Calculated surface energy and mean nearest-neighbour distance of films with (001) faces that contain copper

The table below lists the surface energy and mean nearest-neighbour distance of 17 films with (001) faces that contain copper, calculated with PET-OMat-S in UPET.

| crystal | crystal structure | film | surface energy (J/m²) | mean nearest-neighbour distance (Å) |
|---|---|---|---|---|
| CuAgAu2Sn2(001) | Immm | 20.3 Å | 0.545 | 2.8001 |
| CuAuSn(001) | I4/mmm | 6.4 Å | 0.559 | 2.7582 |
| Al2Cu(001) | P2/m | 19.7 Å | 0.916 | 2.6266 |
| TiCu(001) | P4/nmm | 11.9 Å | 2.377 | 2.5859 |
| Cu3Au2(001) | C2/m | 11.1 Å | 1.149 | 2.5782 |
| AlCu(001) | Pmmn | 15.5 Å | 1.291 | 2.5636 |
| Zn2Cu3(001) | Immm | 20.0 Å | 1.563 | 2.5585 |
| MgAl2Cu(001) | Cmcm | 3.5 Å | 1.449 | 2.5573 |
| Zn2Cu5(001) | C2/m | 17.5 Å | 1.541 | 2.5324 |
| Cu2As(001) | P4/nmm | 17.8 Å | 0.627 | 2.5193 |
| Al2Cu2Pt(001) | C2/m | 13.4 Å | 1.510 | 2.5161 |
| NiCu4(001) | C2/m | 10.9 Å | 1.682 | 2.4799 |
| NiCu(001) | C2/m | 17.0 Å | 1.959 | 2.4637 |
| Co2Cu3(001) | Immm | 6.1 Å | 1.803 | 2.4385 |
| Ba2CuO3(001) | Immm | 13.0 Å | 0.366 | 2.2179 |
| CuS(001) | Cmcm | 21.9 Å | 0.592 | 2.2036 |
| LiCu2F5(001) | Cmcm | 14.6 Å | 0.293 | 1.9056 |

There is no evident trend linking surface energy to mean nearest-neighbour distance in the data below. Surface energy ranges from 0.293 J/m² for LiCu2F5(001) up to 2.377 J/m² for TiCu(001). Close in mean nearest-neighbour distance (2.5859 Å vs. 2.5636 Å), TiCu(001) and AlCu(001) still differ clearly in surface energy: 2.377 J/m² against 1.291 J/m².